# Table of work function and mean nearest-neighbour distance, films that contain silver

Calculations with PBE in VASP 6.6.1 were carried out for 11 films that contain silver. The table gives the resulting work function and mean nearest-neighbour distance.

```
crystal          crystal structure                     film  work function (eV)  mean nearest-neighbour distance (Å)
Ag2PdO2(100)                  Immm                    9.2 Å                4.80                               2.1401
Cu5Ag2(0001)                     –  15 Å, Ag at the surface                4.58                               2.5635
Li2Ag3Au(10-10)                  –   8 Å, Au at the surface                4.49                               2.6927
Zn2CuAg(110)                P4/mmm                    6.4 Å                4.44                               2.6032
ScAg2(001)                  I4/mmm                    9.0 Å                4.41                               2.9337
Zn2AgAu3(100)                    –  14 Å, Zn at the surface                4.39                               2.8353
Cu3AgPt(001)                     –  13 Å, Ag at the surface                4.32                               2.6136
In3NiAg(11-20)                P3m1                    4.6 Å                4.12                               2.7163
Mg2Ag5(001)                   C2/m                   19.8 Å                3.97                               2.8752
LiAg(110)                CsCl type                    6.7 Å                3.63                               2.6991
Sr2AlAg3(110)                    –   8 Å, Al at the surface                3.25                               2.8506
```

On the whole, the mean nearest-neighbour distance is smaller where the work function is larger, though the tendency is not strict. The tendency does not hold for ScAg2(001) and LiAg(110). Although the work function of ScAg2(001) is larger (4.41 eV, compared with 3.63 eV), its mean nearest-neighbour distance of 2.9337 Å is larger than the 2.6991 Å of LiAg(110). The largest work function in the table belongs to Ag2PdO2(100), at 4.80 eV. The smallest belongs to Sr2AlAg3(110), at 3.25 eV.